Each row of the table belongs to one of 15 crystals that contain phosphorus and gives mean nearest-neighbour distance, longitudinal speed of sound and Poisson's ratio, calculated with PET-OMAD-S in UPET.

\begin{tabular}{lrrrr}
\hline
crystal & structure & mean nearest-neighbour distance (Å) & longitudinal speed of sound (km/s) & Poisson's ratio \\
\hline
B3P2N & Imm2 & 1.7140 & 11.604 & 0.18 \\
B4P3N & Cm & 1.7792 & 11.135 & 0.20 \\
Al4PN3 & Pm-3m & 2.1858 & 10.142 & 0.20 \\
YMg2PC & P4mm & 2.3007 & 6.594 & 0.24 \\
Ta2SbPS2 & Cm & 2.4836 & 4.320 & 0.25 \\
TaNbP2 & Imm2 & 2.5148 & 6.038 & 0.26 \\
Ga6SbAsP4 & C222 & 2.3958 & 5.151 & 0.26 \\
Ga4InAs2P3 & Cm & 2.3931 & 4.976 & 0.27 \\
Al6SbAsP4 & C222 & 2.4095 & 6.384 & 0.28 \\
AlGa2In3P6 & P31m & 2.4084 & 5.248 & 0.29 \\
In2CdSnAs3P & Cc & 2.5754 & 4.029 & 0.30 \\
AlP & NiAs type & 2.5143 & 7.331 & 0.34 \\
La4P3Se & Pm-3m & 3.0016 & 4.052 & 0.35 \\
TaNbP2 & P-6m2 & 2.5203 & 5.258 & 0.37 \\
Nb2Cd3SbP3 & R3m & 2.4892 & 4.523 & 0.39 \\
\hline
\end{tabular}

- Crystals with a higher longitudinal speed of sound mostly have a smaller mean nearest-neighbour distance, though not without exceptions.
- Against the trend, the mean nearest-neighbour distance of AlP (2.5143 Å) is larger than that of Ga4InAs2P3 (2.3931 Å), even though the longitudinal speed of sound of AlP is higher, 7.331 km/s against 4.976 km/s.
- Looking at the longitudinal speed of sound alone, the range runs from 4.029 km/s for In2CdSnAs3P to 11.604 km/s for B3P2N.